### Results: band gap, ionisation energy and electron affinity of films that contain indium

This section reports the band gap, ionisation energy and electron affinity of 15 films that contain indium. The values were calculated with GPAW, using PW91. The crystal structures used here had previously been relaxed with PBEsol.

\begin{tabular}{lrrrrr}
\hline
crystal & crystal structure & film & band gap (eV) & ionisation energy (eV) & electron affinity (eV) \\
\hline
Ga5InN6(10-10) & P31m & 14.6 Å & 1.57 & 6.060 & 4.495 \\
AlGa2InS6(010) & Cm & 5.5 Å & 1.59 & 5.782 & 4.188 \\
Ga2InN3(110) & Cmc2\_1 & 9.9 Å & 1.11 & 5.557 & 4.451 \\
InN(11-20) & wurtzite & 7.1 Å & 0.60 & 5.443 & 4.839 \\
AlIn5N6(10-10) & P31m & 15.6 Å & 0.58 & 5.384 & 4.809 \\
GaInAsP(11-20) & P3m1 & 6.1 Å & 1.05 & 5.337 & 4.290 \\
AlInP2(11-20) & P3m1 & 18.0 Å & 1.31 & 5.292 & 3.977 \\
InCuO2(11-20) & R3m & 3.4 Å & 0.86 & 5.030 & 4.166 \\
In2AsP(110) & – & 8 Å, As at the surface & 1.11 & 4.944 & 3.829 \\
In3As2P(010) & Imm2 & 19.2 Å & 0.58 & 4.824 & 4.243 \\
InAlSb2(110) & I-42d & 9.0 Å & 0.80 & 4.775 & 3.972 \\
AlGaInSb3(11-20) & P3m1 & 8.9 Å & 0.74 & 4.713 & 3.974 \\
Al2Ga3InSb6(10-10) & P31m & 13.1 Å & 0.81 & 4.611 & 3.796 \\
InSb(10-10) & wurtzite & 12.0 Å & 0.64 & 4.418 & 3.777 \\
In2BiP(110) & – & 8 Å, Bi at the surface & 0.15 & 3.619 & 3.470 \\
\hline
\end{tabular}

A broad positive relation between ionisation energy and electron affinity is observed: a higher ionisation energy mostly goes with a larger electron affinity. Compare AlGa2InS6(010) and AlIn5N6(10-10): the ionisation energy is higher for AlGa2InS6(010) (5.782 eV against 5.384 eV), whereas the electron affinity of AlGa2InS6(010) is smaller (4.188 eV against 4.809 eV). This does not follow the tendency. For AlInP2(11-20) and In3As2P(010), the tendency is not followed either. AlInP2(11-20) is found to have the higher ionisation energy of the two (5.292 eV and 4.824 eV, respectively), whereas the electron affinity calculated for AlInP2(11-20) (3.977 eV) is smaller than that calculated for In3As2P(010) (4.243 eV). The smallest electron affinity was calculated for In2BiP(110), 3.470 eV, whereas InN(11-20) reaches the largest electron affinity in the set, 4.839 eV. The 4 crystals that contain nitrogen have a mean electron affinity of 4.649 eV, against 3.971 eV for the rest.